These 11 crystals of space group P-1 are listed with their mean nearest-neighbour distance, formation energy, density and band gap, which we calculated with LDA in SIESTA.

```
crystal      mean nearest-neighbour distance (Å)  formation energy (eV/atom)  density (g/cm³)  band gap (eV)
Zn3CdSe4O12                                 1.85                     −1.2957            6.041            3.2
Hf2SiGeO8                                   1.85                     −3.1611            7.952            2.7
HfSi2GeO8                                   1.80                     −2.9627            6.606            2.6
Sn5PbO8                                     2.10                     −1.5444            6.801            1.2
HfSiGePbO8                                  1.86                     −2.3892            7.917            1.0
ZnSn3O4                                     2.09                     −1.4401            6.061            0.8
MnReS4                                      2.27                     −0.8200            6.287            0.6
Y2Sc4AlInN8                                 2.20                     −2.0402            5.455            0.5
ZrHf2PtS8                                   2.46                     −1.3986            6.255            0.3
Pb2SeS                                      2.97                     −0.6700            8.156            0.2
TaNbW2Si8                                   2.62                     −0.4913            8.778            0.0
```

The highest formation energy belongs to TaNbW2Si8, at −0.4913 eV/atom, and the lowest formation energy to Hf2SiGeO8, at −3.1611 eV/atom. As the mean nearest-neighbour distance goes up, the formation energy mostly goes up with it. The trend fails for Y2Sc4AlInN8 and Zn3CdSe4O12. Y2Sc4AlInN8 leads in mean nearest-neighbour distance, 2.20 Å to 1.85 Å, and yet its formation energy of −2.0402 eV/atom is lower than the −1.2957 eV/atom of Zn3CdSe4O12. With mean nearest-neighbour distance values of 1.85 Å and 1.86 Å, Zn3CdSe4O12 and HfSiGePbO8 are close. Their formation energies, −1.2957 eV/atom and −2.3892 eV/atom, are far apart.

Keep in mind that LDA usually underestimates volumes a little. The densities are then a little too high.